For 16 crystals with the Heusler structure, the lattice parameter a, electron–phonon coupling constant and transverse speed of sound given here were calculated with PBEsol, using the unnamed code.

```
crystal	a (Å)	electron–phonon coupling λ	transverse speed of sound (km/s)
TaNb2W	6.4742	0.63	2.095
PtWGe2	6.2008	0.31	2.305
Ta2IrW	6.3686	0.69	2.470
Al2NiAg	6.0342	0.31	2.524
Al2CoAg	6.0014	0.49	2.618
TaNbMo2	6.3900	0.26	2.717
ZrAlCu2	6.1718	0.38	2.741
MgScCu2	6.3066	0.37	2.809
TaWMo2	6.3328	0.26	2.920
Ti2RuMo	6.1656	0.45	2.966
Ti2CuMo	6.1499	0.33	3.030
NbWMo2	6.3318	0.29	3.132
Ru2SiGe	5.9099	0.16	3.204
Al2NiCu	5.8049	0.25	3.336
AlGaRu2	5.9646	0.38	3.444
Al2CoRu	5.8120	0.17	4.047
```

Al2CoRu shows the highest transverse speed of sound in the table (4.047 km/s), while the lowest belongs to TaNb2W (2.095 km/s). The transverse speed of sound and the lattice parameter a tend to move in opposite directions: a higher transverse speed of sound usually comes with a smaller lattice parameter a. For NbWMo2 (transverse speed of sound 3.132 km/s, lattice parameter a 6.3318 Å) and Al2CoAg (transverse speed of sound 2.618 km/s, lattice parameter a 6.0014 Å), the tendency fails: the higher transverse speed of sound belongs to NbWMo2, yet its lattice parameter a is larger. Likewise, TaWMo2 has a higher transverse speed of sound than Al2NiAg (2.920 km/s and 2.524 km/s), and yet the lattice parameter a of TaWMo2, 6.3328 Å, is larger than that of Al2NiAg, 6.0342 Å.